This file holds longitudinal speed of sound, mean nearest-neighbour distance and elastic constant C11 for 7 crystals of three elements. The values come from Stillinger-Weber calculations run in LAMMPS 22 Jul 2025.

```
crystal,longitudinal speed of sound (km/s),mean nearest-neighbour distance (Å),C11 (GPa)
Hg5Se4S (R3m),3.15,2.60,84
Cd5HgTe6 (P3m1),3.30,2.80,70
Zn4HgTe5 (I-4),3.49,2.66,73
HgCdSe2 (P6_3mc),3.49,2.62,87
Cd4TeSe3 (P3m1),3.84,2.64,85
CdHgS2 (P3m1),4.15,2.53,110
Zn6SeS5 (P-4m2),5.15,2.36,115
```

The largest mean nearest-neighbour distance belongs to Cd5HgTe6 (2.80 Å). The smallest mean nearest-neighbour distance belongs to Zn6SeS5 (2.36 Å). Crystals with a higher elastic constant C11 mostly have a smaller mean nearest-neighbour distance. There are exceptions. One exception is HgCdSe2. It has a higher elastic constant C11 than Hg5Se4S (87 GPa against 84 GPa), but its mean nearest-neighbour distance is larger (2.62 Å against 2.60 Å).